Point defects in crystals that contain oxygen and their calculated maximum atomic spin moment, maximum gap near the Fermi level and defect formation energy

The following table summarizes the maximum atomic spin moment, maximum gap near the Fermi level and defect formation energy calculated for 8 point defects in crystals that contain oxygen, where every calculation used PBE in VASP.

```
crystal    crystal structure                                      defect  max. spin moment of an atom (μB)  max. gap near the Fermi level (eV)  defect formation energy (eV)
YNbO4                   P2_1            Y interstitial, cell of 25 atoms                              0.41                               1.819                          2.50
Zn2GeSnO6                 R3         Zn-on-Sn antisite, cell of 40 atoms                              0.16                               1.272                          3.50
KNbO3                    R3m                 K vacancy, cell of 34 atoms                              0.05                               2.427                          4.30
V2ZnO6                    C2                Zn vacancy, cell of 35 atoms                              0.15                               2.472                          6.24
SiO2                      C2  Si vacancy (site 2 of 3), cell of 23 atoms                              0.69                               4.408                          7.59
Mg2Sn3O8              P6_3mc  Mg vacancy (4-fold site), cell of 25 atoms                              0.50                               1.831                          8.33
Al3GaO6                   R3  Al vacancy (site 3 of 3), cell of 69 atoms                              0.32                               4.228                         11.72
YSc3O6                    R3  Sc vacancy (site 3 of 3), cell of 39 atoms                              0.45                               3.770                         12.81
```

Of all entries, the Si vacancy in SiO2 shows the largest maximum gap near the Fermi level, 4.408 eV, and the Zn-on-Sn antisite in Zn2GeSnO6 the smallest, 1.272 eV. Across the table, the maximum gap near the Fermi level generally follows the defect formation energy: where the defect formation energy is higher, the maximum gap near the Fermi level is usually larger too. This trend does not hold for every pair, however. Of the Mg vacancy in Mg2Sn3O8 and the Zn vacancy in V2ZnO6, the Mg vacancy in Mg2Sn3O8 has the higher defect formation energy (8.33 eV against 6.24 eV), yet its maximum gap near the Fermi level (1.831 eV) is smaller than that of the Zn vacancy in V2ZnO6 (2.472 eV). An additional exception appears for the Sc vacancy in YSc3O6 and the Si vacancy in SiO2, where the higher defect formation energy belongs to the Sc vacancy in YSc3O6 (12.81 eV, as opposed to 7.59 eV) even though the maximum gap near the Fermi level of the Sc vacancy in YSc3O6 is smaller (3.770 eV compared with 4.408 eV). The defects considered here are neutral, with energies given for atoms exchanged with the pure elements.